### Computed formation energy and lattice parameter c for crystals with the wurtzite structure

The table lists the formation energy and lattice parameter c of 11 crystals with the wurtzite structure, calculated with PBEsol in VASP 6.6.1.

<table>
<tr><th>crystal</th><th>formation energy (eV/atom)</th><th>c (Å)</th></tr>
<tr><td>GaSi</td><td>0.3000</td><td>7.14</td></tr>
<tr><td>MgS</td><td>−1.4223</td><td>6.42</td></tr>
<tr><td>BiP</td><td>0.2391</td><td>5.98</td></tr>
<tr><td>MgSe</td><td>−1.2206</td><td>6.78</td></tr>
<tr><td>MgTe</td><td>−0.8231</td><td>7.41</td></tr>
<tr><td>InS</td><td>−0.2863</td><td>8.14</td></tr>
<tr><td>MgO</td><td>−2.7065</td><td>5.02</td></tr>
<tr><td>ZrS</td><td>−1.1832</td><td>8.02</td></tr>
<tr><td>BiAs</td><td>0.1358</td><td>6.25</td></tr>
<tr><td>GaSb</td><td>−0.1071</td><td>7.10</td></tr>
<tr><td>TiS</td><td>−1.0665</td><td>7.15</td></tr>
</table>

Of the crystals listed, InS has the largest lattice parameter c, at 8.14 Å, and MgO the smallest lattice parameter c, at 5.02 Å. No evident pattern links the lattice parameter c to the formation energy among these crystals. Among the crystals, 4 contain sulfur. Their mean lattice parameter c is 7.43 Å, that of the others 6.53 Å. The series MgO 5.02 Å, MgS 6.42 Å, MgSe 6.78 Å, MgTe 7.41 Å changes one element down a group, and the lattice parameter c increases at each step.